Table of band gap, mean nearest-neighbour distance and work function for films that contain mercury

For 9 films that contain mercury, the band gap, mean nearest-neighbour distance and work function were calculated with PBEsol using VASP 6.6.1. The values are given below.

| crystal | crystal structure | film | band gap (eV) | mean nearest-neighbour distance (Å) | work function (eV) |
|---|---|---|---|---|---|
| TaHgS2(11-20) | R-3m | 5.0 Å | 0.00 | 2.5555 | 5.17 |
| RbHg2(100) | Imma | 10.6 Å | 0.00 | 3.2421 | 2.81 |
| Na2HgSn(110) | F-43m | 5.1 Å | 0.00 | 2.9693 | 2.69 |
| Y3CdHg2Pt3(110) | – | 8 Å, Hg at the surface | 0.00 | 2.8310 | 3.89 |
| Ti2HgSn(110) | – | 7 Å, Hg at the surface | 0.00 | 2.8388 | 4.28 |
| HgPt3(111) | Cu3Au type | 11.6 Å | 0.00 | 2.7906 | 5.32 |
| LaHg2(11-20) | P6/mmm | 5.0 Å | 0.00 | 3.1340 | 3.76 |
| HgPtSn(110) | half-Heusler | 9.1 Å | 0.00 | 2.7263 | 4.58 |
| Mg2Hg(100) | Pnma | 9.2 Å | 0.00 | 2.8826 | 3.58 |

Where a crystal has a larger mean nearest-neighbour distance than another, its work function is in most cases smaller. A counterexample is given by RbHg2(100) and Na2HgSn(110). Although RbHg2(100) has the larger mean nearest-neighbour distance (3.2421 Å against 2.9693 Å), a larger work function is obtained for it (2.81 eV against 2.69 eV). In terms of mean nearest-neighbour distance, RbHg2(100) comes out on top with 3.2421 Å, and TaHgS2(11-20) at the bottom with 2.5555 Å.